This table holds calculated Fermi velocity and degree of spin polarisation near the Fermi level for 6 crystals of space group P4/mmm that contain germanium. The calculations were done in GPAW at the PBEsol level. One column, the mean atomic mass, comes from the formula rather than from the calculations.

| crystal | mean atomic mass (u) | mean Fermi velocity (×10⁵ m/s) | degree of spin polarisation (%) |
|---|---|---|---|
| VAl2Ge | 44.38 | 3.936 | 4.47 |
| Co2SiGe | 54.65 | 2.789 | 52.20 |
| VZn2Ge | 63.58 | 2.913 | 49.71 |
| CoNiGe2 | 65.72 | 3.785 | 35.09 |
| VCd2Ge | 87.10 | 3.170 | 57.02 |
| VGe2Pb | 100.85 | 4.294 | 0.92 |

On the whole, a higher Fermi velocity goes together with a lower degree of spin polarisation near the Fermi level in this table. The tendency does not hold for VCd2Ge and Co2SiGe. With 3.170 ×10⁵ m/s against 2.789 ×10⁵ m/s, VCd2Ge has the higher Fermi velocity, but with 57.02 % against 52.20 %, its degree of spin polarisation near the Fermi level is higher. Of the crystals in the table, VGe2Pb has the highest Fermi velocity (4.294 ×10⁵ m/s) and Co2SiGe the lowest (2.789 ×10⁵ m/s).